## Log entry: electron affinity, ionisation energy and minimum direct gap of films that contain calcium

This entry collects electron affinity, ionisation energy and minimum direct gap of 17 films that contain calcium. We calculated everything with HSE06@PBE, using GPAW. Structures come from an earlier relaxation with r2SCAN.

| crystal | crystal structure | film | electron affinity (eV) | ionisation energy (eV) | minimum direct gap (eV) |
|---|---|---|---|---|---|
| CaZnBiF(100) | P4/nmm | 8.4 Å | 2.37 | 2.92 | 0.551 |
| Ca2ZnN2(100) | I4/mmm | 3.6 Å | 1.44 | 2.69 | 1.253 |
| SrCaTe2(110) | P4/mmm | 9.7 Å | 2.26 | 5.00 | 2.737 |
| CaC2(110) | I4/mmm | 13.5 Å | 3.06 | 5.81 | 2.977 |
| Ca3SeS2(11-20) | P-6m2 | 10.0 Å | 2.06 | 5.02 | 3.018 |
| Ca2PbO4(010) | Pbam | 4.9 Å | 2.94 | 6.08 | 3.214 |
| CaSe(001) | rock salt | 14.7 Å | 2.04 | 5.35 | 3.317 |
| Ca2TeSe(11-20) | R3m | 4.7 Å | 2.55 | 5.87 | 3.398 |
| CaLaAlO4(100) | I4mm | 5.6 Å | 1.63 | 5.04 | 3.407 |
| CaI2(001) | Pnnm | 6.8 Å | 2.01 | 6.50 | 4.511 |
| CaH2(010) | Pnma | 3.5 Å | 1.32 | 6.18 | 5.035 |
| CaMoO4(001) | I4_1/a | 8.5 Å | 3.34 | 8.58 | 5.242 |
| CaLi2SiO4(100) | I-42m | 7.6 Å | 2.85 | 8.22 | 5.373 |
| CaCl2(010) | Pnnm | 12.8 Å | 2.09 | 8.81 | 6.790 |
| CaClF(11-20) | P6_3/mmc | 3.9 Å | 1.78 | 9.20 | 7.424 |
| CaZnF4(001) | I4_1/a | 8.2 Å | 2.75 | 10.27 | 7.516 |
| CaSO4(100) | Cmcm | 7.0 Å | 1.30 | 8.77 | 7.546 |

Roughly speaking, ionisation energy follows minimum direct gap: a larger minimum direct gap mostly goes with a higher ionisation energy. Not every pair follows it. For CaLaAlO4(100) the minimum direct gap is 3.407 eV and for Ca2PbO4(010) it is 3.214 eV, but the ionisation energy of CaLaAlO4(100) (5.04 eV) is lower than that of Ca2PbO4(010) (6.08 eV). CaSO4(100) comes out with the largest minimum direct gap, 7.546 eV. The smallest minimum direct gap belongs to CaZnBiF(100), at 0.551 eV.